Here we collect 13 crystals that contain tin and their Debye temperature, Young's modulus and bulk modulus. Every value was calculated with MACE-MPA-0, using MACE.

```
crystal,structure,elastic Debye temperature (K),Young's modulus (GPa),bulk modulus (GPa)
NiAuSn8,C222,148.7,37.23,54
Si3Sn5,P3m1,202.1,45.03,53
InAg6Sn,P4/mmm,166.8,46.43,67
Ge3Sn3P8,R-3m,234.3,46.77,69
Mg3Sn3Se2S4,P2/m,258.2,54.00,43
NaSn2BiO6,C2/m,287.3,69.40,48
Si4Ge7Sn3,R3m,278.9,73.00,64
SnC,wurtzite,357.8,129.95,119
Zr6AlSnC2,Fm-3m,400.5,167.89,130
SnO2,Pbca,467.8,182.20,152
SrAl2SnO6,R3,576.5,204.60,153
KLaSn2O6,Fm-3m,515.0,215.52,144
WSnO4,P4/mmm,473.5,247.55,265
```

WSnO4 comes out with the highest Young's modulus, at 247.55 GPa, while NiAuSn8 has the lowest Young's modulus, at 37.23 GPa. There is a rough trend that the Young's modulus is higher where the Debye temperature is higher. The trend breaks for SrAl2SnO6 and WSnO4. SrAl2SnO6 has a Debye temperature of 576.5 K and WSnO4 one of 473.5 K, yet the Young's modulus is 204.60 GPa for SrAl2SnO6 and 247.55 GPa for WSnO4, so lower for SrAl2SnO6. Looking at the 5 crystals that contain oxygen, their Young's modulus averages 183.85 GPa. The other crystals average 75.04 GPa.